For this table we took 10 crystals of space group P1 that contain oxygen and ran r2SCAN calculations in the unnamed plane-wave code to get their band gap and mean nearest-neighbour distance. The mean atomic mass was simply worked out from each formula and was not part of the calculated results.

| crystal | band gap (eV) | mean nearest-neighbour distance (Å) | mean atomic mass (u) |
|---|---|---|---|
| Ag2H6SeSO10 | 2.3 | 1.348 | 24.6 |
| YScSiGeO7 | 5.3 | 1.763 | 31.5 |
| Sc7Ga5Ge6O30 | 4.0 | 1.844 | 32.9 |
| Na2H6SeSO10 | 4.8 | 1.343 | 16.2 |
| AlInSiGeO7 | 3.8 | 1.727 | 32.2 |
| Ti5V3O16 | 0.4 | 1.835 | 27.0 |
| LaYSiGeO7 | 5.0 | 1.792 | 40.0 |
| Si3GeO8 | 5.8 | 1.625 | 23.7 |
| PbBiSbS3O3 | 0.8 | 2.235 | 75.8 |
| HfSiGe4Sn2O16 | 3.7 | 1.756 | 41.3 |

PbBiSbS3O3 stood out with the largest mean nearest-neighbour distance of the set, 2.235 Å, and Na2H6SeSO10 with the smallest mean nearest-neighbour distance, 1.343 Å. There was a rough trend: a higher mean atomic mass tended to come with a larger mean nearest-neighbour distance. An exception we marked was HfSiGe4Sn2O16. Its mean atomic mass of 41.3 u was higher than the 27.0 u of Ti5V3O16, but its mean nearest-neighbour distance of 1.756 Å came out smaller than the 1.835 Å of Ti5V3O16.